How crystals of four elements compare: maximum zone-centre phonon frequency without LO shift and transverse speed of sound

We calculated the maximum zone-centre phonon frequency without LO shift and transverse speed of sound of 10 crystals of four elements. The method was PET-OMAD-S, and the program was UPET 0.3.1. The results fill the table below. The mean atomic mass is not a calculated result. It follows directly from each formula.

```
crystal	structure	mean atomic mass (u)	max. phonon at Γ, no LO shift (cm⁻¹)	transverse speed of sound (km/s)
V2AlGaO8	P-1	27.22	846.4	4.28
Hf4Mo2CN5	P-3m1	82.33	678.0	3.24
Hf3TiNb2N6	C2/m	71.10	607.8	3.66
GaInBSb3	P3m1	93.44	528.7	2.06
HfTi2WSi4	Pm	71.30	439.5	3.55
Al4SbAs2P	Pm	51.31	410.8	3.05
SrTiGa2Pt2	Imm2	110.85	235.4	1.94
Ca6Bi3Br2Cl	P31m	88.56	214.2	1.28
AlGaSbAs	C2/m	73.35	201.7	2.28
CdPtTeSe	P4/mmm	128.52	185.6	1.69
```

The transverse speed of sound and the mean atomic mass tend to move in opposite directions. Where the transverse speed of sound is higher, the mean atomic mass is usually lower. HfTi2WSi4 and Al4SbAs2P go against the trend. The transverse speed of sound is 3.55 km/s for HfTi2WSi4 and 3.05 km/s for Al4SbAs2P. But the mean atomic mass is 71.30 u for HfTi2WSi4 and 51.31 u for Al4SbAs2P, so it is higher for HfTi2WSi4. At the top for transverse speed of sound stands V2AlGaO8, with 4.28 km/s. At the bottom stands Ca6Bi3Br2Cl, with 1.28 km/s.